# Volume per atom and formation energy of crystals of four elements

We report here the volume per atom and formation energy of 13 crystals of four elements, as calculated at the PBE level in GPAW. Unlike the other columns, the mean atomic mass is obtained from the formula rather than from the calculations.

| crystal | volume per atom (Å³) | mean atomic mass (u) | formation energy (eV/atom) |
|---|---|---|---|
| K3Bi2PS6 (P-3m1) | 25.878 | 63.22 | -0.6348 |
| Ca2ZrTiO6 (P4/mmm) | 12.973 | 31.52 | -3.0781 |
| SrCaTi2O6 (P4/mmm) | 12.004 | 31.94 | -3.0896 |
| CsAuIBr2 (Fmmm) | 39.879 | 123.32 | -0.9511 |
| CoPd5Si2Ge (Amm2) | 14.334 | 79.98 | -0.5243 |
| CoPtRu2Si8 (P4mm) | 14.908 | 56.74 | -0.3428 |
| HfSnPb2O6 (P4/mmm) | 14.199 | 80.76 | -1.9074 |
| Ta3Nb2VN6 (P3) | 11.245 | 71.97 | -1.1364 |
| MgTiOs2C4 (P4mm) | 11.931 | 62.58 | 0.4421 |
| SrZrZn4Si4 (P4mm) | 17.978 | 55.27 | -0.1182 |
| Ti2Co3Si3Ge (Amm2) | 13.199 | 47.71 | -0.4470 |
| Ta4NbWC6 (P3m1) | 11.098 | 89.38 | -0.5117 |
| BaSrTi2O6 (Amm2) | 12.889 | 41.67 | -3.0890 |

The formation energy gives no useful indication of the volume per atom for the crystals listed here. At 39.879 Å³, the volume per atom of CsAuIBr2 is the largest in the set. The smallest value, 11.098 Å³, belongs to Ta4NbWC6.

PBE usually gives volumes slightly larger than measured, and so densities slightly too low. Whether all of these crystals can be prepared is not something the present calculations can decide, and several exist only on paper.